Crystals of space group P4/mmm: densities

For 9 crystals of space group P4/mmm, the table reports the densities. These are calculated values: VASP was used with PBE throughout. Please keep in mind that the mean atomic mass follows from the formula alone and did not come out of the calculations. Because PBE usually overestimates volumes slightly, the densities it gives are slightly lower than measured.

| crystal | density (g/cm³) | mean atomic mass (u) |
|---|---|---|
| Al4NiPt3 | 11.05 | 94 |
| GdIrF | 10.52 | 123 |
| NbC2 | 6.11 | 39 |
| In2Te2O | 5.99 | 100 |
| SbSe4 | 5.58 | 88 |
| LiAgC | 5.41 | 42 |
| GaB3 | 4.80 | 26 |
| SiC4 | 3.20 | 15 |
| Na3AlO3 | 2.27 | 21 |

As a general tendency, the density is higher where the mean atomic mass is higher. SbSe4 and NbC2 go against this tendency. The mean atomic mass of SbSe4 (88 u) is higher than that of NbC2 (39 u), yet its density (5.58 g/cm³) is lower than the density of NbC2 (6.11 g/cm³). SbSe4 is less dense than NbC2 even though its atoms are heavier. The reason is that they take up more room, with a volume per atom of 26.1 Å³ against 10.6 Å³. The highest density in the table belongs to Al4NiPt3, at 11.05 g/cm³. The lowest belongs to Na3AlO3, at 2.27 g/cm³.